## Mean nearest-neighbour distance, band gap and effective hole mass of crystals that contain zinc

This table holds calculated values for 10 crystals that contain zinc. It gives their mean nearest-neighbour distance, band gap and effective hole mass. r2SCAN in VASP 6.6.1 was used.

| crystal | structure | mean nearest-neighbour distance (Å) | band gap (eV) | hole mass (mₑ) |
|---|---|---|---|---|
| MgZn3Cl8 | P1 | 2.28 | 5.0 | 1.446 |
| K6ZnSe4 | P6_3mc | 2.94 | 2.1 | 1.171 |
| Mg3Zn2Be3S8 | C2/m | 2.25 | 1.4 | 0.734 |
| Mg3Zn3Te5Se | P3m1 | 2.66 | 1.4 | 0.379 |
| Zn3BeSe4 | R3m | 2.37 | 2.3 | 0.331 |
| MgZnCd2Te4 | Pm | 2.74 | 1.5 | 0.278 |
| Zn5Te4Se | Imm2 | 2.57 | 1.6 | 0.253 |
| ZnSiAsP | Cc | 2.31 | 1.4 | 0.238 |
| Zn5HgTe6 | Pm | 2.66 | 1.2 | 0.218 |
| Zn4HgTe5 | I-4 | 2.67 | 1.3 | 0.193 |

- The band gap is largest for MgZn3Cl8 (5.0 eV) and smallest for Zn5HgTe6 (1.2 eV).
- The band gap and the effective hole mass tend to rise together. A larger band gap mostly goes with a larger effective hole mass.
- One exception is Zn5Te4Se. It has a larger band gap than Mg3Zn2Be3S8 (1.6 eV against 1.4 eV), but a smaller effective hole mass (0.253 mₑ against 0.734 mₑ).
- Among the crystals, 5 contain tellurium. On average, their band gap is 1.4 eV. The remaining crystals average 2.4 eV.